Results for crystals that contain nitrogen: Poisson's ratio, Debye temperature, density and longitudinal speed of sound

Below are the Poisson's ratio, Debye temperature, density and longitudinal speed of sound of 15 crystals that contain nitrogen, all calculated with PBE using VASP.

| crystal | structure | Poisson's ratio | elastic Debye temperature (K) | density (g/cm³) | longitudinal speed of sound (km/s) |
|---|---|---|---|---|---|
| TaMoN | R3m | 0.38 | 346 | 12.545 | 5.5 |
| ZrHf3N4 | Cmmm | 0.26 | 519 | 12.028 | 6.2 |
| Zr3HfN4 | Pm-3m | 0.25 | 598 | 8.777 | 7.2 |
| InN | zinc blende | 0.31 | 367 | 6.637 | 5.3 |
| Y2Sc2InN5 | I4/mmm | 0.21 | 633 | 5.683 | 7.5 |
| Ga6PN5 | P31m | 0.25 | 561 | 5.514 | 6.9 |
| YScN2 | P4/mmm | 0.20 | 711 | 5.076 | 8.3 |
| Sc2AlGaN4 | R3m | 0.25 | 775 | 4.873 | 8.8 |
| Sc2AlGaN4 | P-1 | 0.23 | 789 | 4.828 | 8.8 |
| LiZnN | half-Heusler | 0.20 | 639 | 4.797 | 6.9 |
| Y4P3N | Pm-3m | 0.21 | 455 | 4.585 | 6.3 |
| YSc5N6 | C2/m | 0.19 | 806 | 4.552 | 9.1 |
| Sc5InN6 | R32 | 0.32 | 542 | 4.238 | 7.5 |
| ScN | P6_3/mmc | 0.31 | 614 | 3.604 | 8.4 |
| Al2PN | P3m1 | 0.28 | 611 | 2.694 | 8.3 |

Of the crystals in the table, TaMoN has the highest Poisson's ratio, at 0.38, and YSc5N6 has the lowest Poisson's ratio, at 0.19. Where the Debye temperature is higher, the Poisson's ratio is mostly lower. An exception to this is ScN. Its Debye temperature (614 K) is higher than that of Y4P3N (455 K), yet its Poisson's ratio (0.31) is higher than the 0.21 of Y4P3N. Crystals that contain yttrium (4 of them) average 0.20 in Poisson's ratio, while the others average 0.28.

With PBE, volumes usually come out slightly larger than measured ones, which makes the densities slightly too low.